## Data for crystals that contain gallium: elastic constant C13, formation energy and elastic constant C12

The table lists the elastic constant C13, formation energy and elastic constant C12 of 9 crystals that contain gallium, calculated with PBEsol+D3 in SIESTA.

```
crystal    structure  C13 (GPa)  formation energy (eV/atom)  C12 (GPa)
GaIn3Te4        P3m1      11.82                     -0.2918         20
Ga2TeSe          R3m      17.10                     -0.4241         24
Ga2TeSe         P3m1      13.18                     -0.4279         24
Ga2TeSe        P-6m2      18.48                     -0.4280         22
GaIn3Se4        P3m1      17.76                     -0.5213         27
GaTlSe2       I4/mcm      21.91                     -0.6007         24
MgGaInSe4        R3m      35.65                     -0.6875         41
AlGaIn2O6      P-6m2     130.80                     -2.1401        150
MgGaInO4         R3m     105.97                     -2.1643        134
```

The formation energy is highest for GaIn3Te4 and lowest for MgGaInO4, at -0.2918 eV/atom and -2.1643 eV/atom respectively. A higher elastic constant C13 mostly goes with a lower formation energy in these crystals. The trend does not hold for Ga2TeSe (R3m) relative to Ga2TeSe (P3m1): elastic constant C13 17.10 GPa against 13.18 GPa, formation energy -0.4241 eV/atom against -0.4279 eV/atom. The crystal with the higher elastic constant C13 thus has the higher formation energy. Within the table, the 6 crystals that contain selenium show a mean formation energy of -0.5149 eV/atom, compared with -1.5321 eV/atom for those that do not.